### A look at point defects in crystals that contain indium through their change in volume per atom, substitution energy and distance to the site's neighbours

For 9 point defects in crystals that contain indium, we calculated the change in volume per atom, substitution energy and distance to the site's neighbours with HSE06, using the unnamed plane-wave code. The results are collected in the table that follows.

```
crystal,crystal structure,defect,change in volume (%),substitution energy (eV),mean distance to neighbours (Å)
Ga4InCu3O8,Pmm2,"Si-doped, cell of 32 atoms",-1.14,-1.455,1.8242
In,I4/mmm,"Au-doped, cell of 32 atoms",-1.25,-0.019,3.2515
Sc9ZrIn2,P4/mmm,"Hf-doped, cell of 24 atoms",-0.40,-0.010,3.2069
In2S3,R-3c,"Se-doped, cell of 40 atoms",0.78,0.197,2.7112
GaInTe2,I4/mcm,"Pb-doped, cell of 32 atoms",-0.68,0.389,3.5352
ScInSe2,R3m,"As-doped, cell of 52 atoms",0.09,1.790,2.7811
InCuO2,R-3m,"S-doped, cell of 28 atoms",3.80,2.246,2.0280
Sc3InN2,P6_3/mmc,"As-doped, cell of 36 atoms",3.77,3.110,2.5041
Na3InP2O8,C2/m,"N-doped, cell of 42 atoms",0.80,5.100,1.6469
```

The change in volume per atom ranges from -1.25 % for Au-doped In up to 3.80 % for S-doped InCuO2. The change in volume per atom and the substitution energy are broadly linked, in that crystals with a larger change in volume per atom mostly show a higher substitution energy. Compare S-doped InCuO2 and N-doped Na3InP2O8: the change in volume per atom is larger for S-doped InCuO2 (3.80 %, against 0.80 %), while the substitution energy is lower (2.246 eV, against 5.100 eV). All defects are treated as neutral, with energies given for atoms exchanged with the pure elements.